### Table of band gaps for crystals that contain bismuth

VASP was used with HSE06+D3(BJ) to calculate band gaps. The calculations cover 13 crystals that contain bismuth. The table below gives the results. Structure relaxation was done in a separate step with PBEsol. The mean atomic mass is fixed by the composition. The calculations play no part in it.

```
crystal,band gap (eV),mean atomic mass (u)
Au2Bi (cubic Laves),0.000,201.0
AuBiSe2 (P3m1),0.000,141.0
Bi2SeO2 (I4/mmm),1.160,105.8
KZnBi (P4/nmm),0.000,104.5
Bi2SO2 (I4/mmm),1.514,96.4
Ca4Bi2S (I4/mmm),1.164,87.2
CuBiO2 (Pnma),1.527,76.1
Na3BiSe4 (I-43m),0.679,74.2
AlBiO3 (R3c),4.169,56.8
LiBiCl6 (R-3),1.782,53.6
K3BiO3 (P2_13),4.475,53.5
Na6BiP (P-3m1),0.318,47.2
Si2Bi3PO14 (P1),1.639,46.9
```

The mean atomic mass and the band gap mostly move in opposite directions. Where the mean atomic mass is higher, the band gap is usually smaller. CuBiO2 and Na6BiP are an example of an exception. Although the mean atomic mass of CuBiO2 is higher, at 76.1 u against 47.2 u, its band gap is larger, at 1.527 eV against 0.318 eV. The comparison of Bi2SO2 with Na3BiSe4 gives another exception. Bi2SO2 reaches the higher mean atomic mass of the two, with 96.4 u for Bi2SO2 and 74.2 u for Na3BiSe4. For band gap, the value of Bi2SO2 is larger, with 1.514 eV for Bi2SO2 and 0.679 eV for Na3BiSe4. The mean band gap is 2.414 eV for the 6 crystals that contain oxygen and 0.563 eV for all others.